We calculated the band gap and electron affinity of 6 films that contain phosphorus with AM05. The calculations were run in Quantum ESPRESSO 7.5, and the results are collected in the table below. Before these calculations, the structures had been relaxed with another method, PBE.

| crystal | crystal structure | film | band gap (eV) | electron affinity (eV) |
|---|---|---|---|---|
| Al5As3P2(110) | – | 10 Å, P at the surface | 0.787 | 4.571 |
| GaBPN(11-20) | R3m | 9.6 Å | 0.865 | 4.152 |
| Al2GaAs2P(010) | Cm | 8.0 Å | 1.169 | 4.119 |
| Al2InAs2P(100) | Imm2 | 8.2 Å | 1.200 | 4.037 |
| AlP(10-10) | wurtzite | 10.1 Å | 1.777 | 3.842 |
| Al6As5P(10-10) | P31m | 18.1 Å | 1.457 | 3.812 |

As a rule, crystals with a larger electron affinity have a smaller band gap, though the tendency is not strict. Compare AlP(10-10) with Al6As5P(10-10): the electron affinity of AlP(10-10) is larger (3.842 eV against 3.812 eV), while its band gap is larger (1.777 eV against 1.457 eV). This runs against the tendency. The largest electron affinity in the table belongs to Al5As3P2(110) (4.571 eV). The smallest electron affinity belongs to Al6As5P(10-10) (3.812 eV).